Table of maximum atomic spin moment, density and formation energy, crystals of three elements

Calculations with PBEsol in GPAW gave the maximum atomic spin moment, density and formation energy shown here. The set covers 6 crystals of three elements. The mean atomic mass is not a calculated result. It follows from the formula.

| crystal | structure | max. spin moment of an atom (μB) | density (g/cm³) | formation energy (eV/atom) | mean atomic mass (u) |
|---|---|---|---|---|---|
| RuPbO3 | cubic perovskite | 0.817 | 9.796 | -0.97 | 71.3 |
| CoAuAs | P-62m | 0.889 | 12.246 | 0.36 | 110.3 |
| VPtSi | half-Heusler | 0.975 | 9.479 | -0.45 | 91.4 |
| Fe3GeC2 | P6_3/mmc | 1.356 | 7.546 | 0.14 | 44.0 |
| Co2NiRh | Cmmm | 1.665 | 10.145 | 0.06 | 69.9 |
| ScMn3S4 | R-3m | 3.854 | 4.303 | -0.85 | 42.3 |

A higher mean atomic mass usually goes with a higher density in this table. VPtSi goes against this. Its mean atomic mass is higher than that of Co2NiRh (91.4 u against 69.9 u). Yet its density is lower (9.479 g/cm³ against 10.145 g/cm³). Why VPtSi is less dense than Co2NiRh: its atoms take up more room. The volumes per atom are 16.007 Å³ and 11.436 Å³. This is enough to offset the heavier atoms of VPtSi. The density spans from 4.303 g/cm³ for ScMn3S4 to 12.246 g/cm³ for CoAuAs.